**Worked example: density, mean nearest-neighbour distance and formation energy of crystals of three elements**

The table below lists the density, mean nearest-neighbour distance and formation energy of 10 crystals of three elements, all calculated with PBE in VASP.

```json
[
  {"crystal": "V2SiGe", "structure": "Pmmm", "density (g/cm³)": 6.1, "mean nearest-neighbour distance (Å)": 2.511, "formation energy (eV/atom)": -0.1881},
  {"crystal": "CuAg2Mo2", "structure": "I4mm", "density (g/cm³)": 10.0, "mean nearest-neighbour distance (Å)": 2.694, "formation energy (eV/atom)": 0.4009},
  {"crystal": "Sc5Zr3Si8", "structure": "C2", "density (g/cm³)": 4.2, "mean nearest-neighbour distance (Å)": 2.603, "formation energy (eV/atom)": -0.8675},
  {"crystal": "YH3O3", "structure": "P6_3/m", "density (g/cm³)": 3.8, "mean nearest-neighbour distance (Å)": 1.180, "formation energy (eV/atom)": -1.9541},
  {"crystal": "ScAuSi", "structure": "P-62m", "density (g/cm³)": 8.5, "mean nearest-neighbour distance (Å)": 2.638, "formation energy (eV/atom)": -0.7629},
  {"crystal": "ScCuSe2", "structure": "I-42d", "density (g/cm³)": 4.5, "mean nearest-neighbour distance (Å)": 2.495, "formation energy (eV/atom)": -0.9748},
  {"crystal": "Lu3ZrN4", "structure": "Pm-3m", "density (g/cm³)": 10.7, "mean nearest-neighbour distance (Å)": 2.355, "formation energy (eV/atom)": -1.7894},
  {"crystal": "ZnHgS2", "structure": "R3m", "density (g/cm³)": 5.9, "mean nearest-neighbour distance (Å)": 2.417, "formation energy (eV/atom)": -0.4254},
  {"crystal": "BaPt2Te3", "structure": "P4_12_12", "density (g/cm³)": 7.5, "mean nearest-neighbour distance (Å)": 2.744, "formation energy (eV/atom)": -0.7762},
  {"crystal": "GaAl3N4", "structure": "Pmc2_1", "density (g/cm³)": 3.9, "mean nearest-neighbour distance (Å)": 1.908, "formation energy (eV/atom)": -1.1721}
]
```

Of the crystals in the table, CuAg2Mo2 has the highest formation energy, 0.4009 eV/atom, and YH3O3 the lowest, -1.9541 eV/atom. If we order the crystals by mean nearest-neighbour distance, the formation energy mostly increases along the list as well. Not every pair follows this. Although Sc5Zr3Si8 has a larger mean nearest-neighbour distance than ZnHgS2 (2.603 Å against 2.417 Å), its formation energy is lower (-0.8675 eV/atom against -0.4254 eV/atom). Compare CuAg2Mo2 with BaPt2Te3. Their mean nearest-neighbour distances are almost equal, 2.694 Å and 2.744 Å, while their formation energies differ clearly: 0.4009 eV/atom against -0.7762 eV/atom.